### Mean nearest-neighbour distance and density of states near the Fermi level of sheets that contain tin

For 8 sheets that contain tin, the mean nearest-neighbour distance and density of states near the Fermi level are given in the following table. The values were obtained from calculations with LDA in CP2K 2026.2.

```
crystal,form,mean nearest-neighbour distance (Å),DOS within 0.2 eV of the Fermi level (states/eV per atom)
ZrSnTeSe3,single layer,2.671,0.174
ZrSnS4,2 layers,2.528,0.127
VSnS4,single layer,2.378,0.440
Sn4Te2SeS5,single layer,2.619,0.173
GeSn2Te6,single layer,2.853,0.640
MoSnSe4,single layer,2.545,0.566
Si2SnC3,single layer,1.806,0.195
TiSnSe4,single layer,2.564,0.209
```

In this table, density of states near the Fermi level and mean nearest-neighbour distance are not related in any clear way. The highest density of states near the Fermi level in the table is found for GeSn2Te6 (0.640 states/eV per atom), and the lowest density of states near the Fermi level for ZrSnS4 (0.127 states/eV per atom).